## A table of crystals of 5 elements with their volume per atom, band gap and Young's modulus

The values in the table were not taken from experiment but calculated with PBE in the unnamed plane-wave code: they gave the volume per atom, band gap and Young's modulus of 9 crystals of 5 elements.

```
crystal         structure  volume per atom (Å³)  band gap (eV)  Young's modulus (GPa)
NaLi3H8Cl4O4         C2/m                12.390           5.17                  31.57
Zn3Hg3Te2Se3S        P31m                28.245           0.00                  47.00
Zn3Cd3TeSe3S2        P31m                26.269           0.85                  51.63
Al3In3Bi3As2P          Cm                30.751           0.00                  58.96
Al4In4Sb3AsP4         R3m                27.336           0.21                  77.44
AlGa2In3As3P3        P31m                25.000           0.00                  81.66
LuSc3Al2Ga2O12         R3                10.680           4.31                 206.05
KLaZrSnO6          I4/mmm                14.073           3.67                 210.32
KNaTaAsO6           F-43m                11.452           2.02                 308.49
```

For the 4 entries that contain oxygen, the mean band gap came to 3.79 eV, whereas the other entries gave 0.21 eV. Crystals with a larger band gap mostly had a smaller volume per atom, though the tendency was not strict. For Al4In4Sb3AsP4 compared with AlGa2In3As3P3, the tendency was reversed. The band gap was 0.21 eV against 0.00 eV, while the volume per atom was 27.336 Å³ against 25.000 Å³, so Al4In4Sb3AsP4 had the larger band gap and still the larger volume per atom.